The table below gives the densities of states near the Fermi level of 7 crystals that contain lead, calculated with PBE+rVV10L in VASP 6.6.1. Each structure had first been relaxed with LDA. The mean atomic mass is not a calculated result but follows from the formula.

| crystal | mean atomic mass (u) | DOS within 0.2 eV of the Fermi level (states/eV per atom) |
|---|---|---|
| AlCo2Pb2 (P-3m1) | 112 | 0.846 |
| TiTaPb2O6 (P4/mmm) | 74 | 0.283 |
| SrCuPbO3 (Imm2) | 68 | 0.123 |
| TiNbPb2O6 (P4/mmm) | 65 | 0.229 |
| TiMnPb2O6 (P4/mmm) | 61 | 0.123 |
| TiCrPb2O6 (P4/mmm) | 61 | 0.290 |
| TiVPb2O6 (P4/mmm) | 61 | 0.292 |

In the series TiVPb2O6 0.292 states/eV per atom, TiNbPb2O6 0.229 states/eV per atom, TiTaPb2O6 0.283 states/eV per atom, the density of states near the Fermi level does not change in one direction down the group. There is no evident connection here between mean atomic mass and density of states near the Fermi level.